### Crystals that contain nitrogen: density and volume per atom

The density and volume per atom tabulated here were calculated for 8 crystals that contain nitrogen. The calculations used PBEsol and were run in VASP 6.6.1.

```
crystal      structure  density (g/cm³)  volume per atom (Å³)
TaNb2CrN4         R-3m             9.86                 9.997
HfW2N3           P-3m1            15.62                10.419
Ta4WN5           P-6m2            15.40                10.540
Al5InPN5          P3m1             3.87                12.548
Sr3Si6N2O12        P-3             3.69                12.747
Al3As2N           P3m1             3.69                18.344
CaPCN              R3m             2.08                19.338
RbYCdN2          P-4m2             4.56                22.909
```

As a rule, though not without exceptions, the crystals with a larger volume per atom are those with a lower density. One departure from the trend involves RbYCdN2 and Sr3Si6N2O12. The volume per atom is 22.909 Å³ for RbYCdN2 and 12.747 Å³ for Sr3Si6N2O12, whereas the density is 4.56 g/cm³ and 3.69 g/cm³ respectively, so the density of RbYCdN2 is higher despite its larger volume per atom. The denser crystal is RbYCdN2, even though its volume per atom is larger than that of Sr3Si6N2O12. This is because its atoms are heavier on average (62.96 u, compared with 28.32 u). Of the crystals listed, RbYCdN2 has the largest volume per atom, at 22.909 Å³, and TaNb2CrN4 the smallest volume per atom, at 9.997 Å³.